Crystals of space group I4/mmm: computed mean nearest-neighbour distance, reflectance at 589 nm and band gap

Listed here are the mean nearest-neighbour distance, reflectance at 589 nm and band gap of 8 crystals of space group I4/mmm. All values were obtained from PBEsol calculations run in VASP.

```
crystal     mean nearest-neighbour distance (Å)  reflectance at 589 nm (%)  band gap (eV)
Sn3Te2Se                                   3.03                       71.7           0.00
Cd3Te2Se                                   2.87                       40.9           0.00
VPt8                                       2.69                       75.6           0.00
MgGe2SeS2                                  2.68                       53.6           0.40
BaTa2Bi2O9                                 2.11                       21.2           2.10
Ta2PbBi2O9                                 2.11                       22.8           1.92
Ti3Bi4O12                                  2.03                       26.5           1.66
Ca2GeO4                                    1.98                       12.3           3.22
```

In terms of reflectance at 589 nm, VPt8 comes out on top with 75.6 %, and Ca2GeO4 at the bottom with 12.3 %. Reflectance at 589 nm and band gap run roughly against each other: the crystals with a higher reflectance at 589 nm mostly have a smaller band gap. A counterexample is given by MgGe2SeS2 and Cd3Te2Se. Although MgGe2SeS2 has the higher reflectance at 589 nm (53.6 % against 40.9 %), a larger band gap is obtained for it (0.40 eV against 0.00 eV).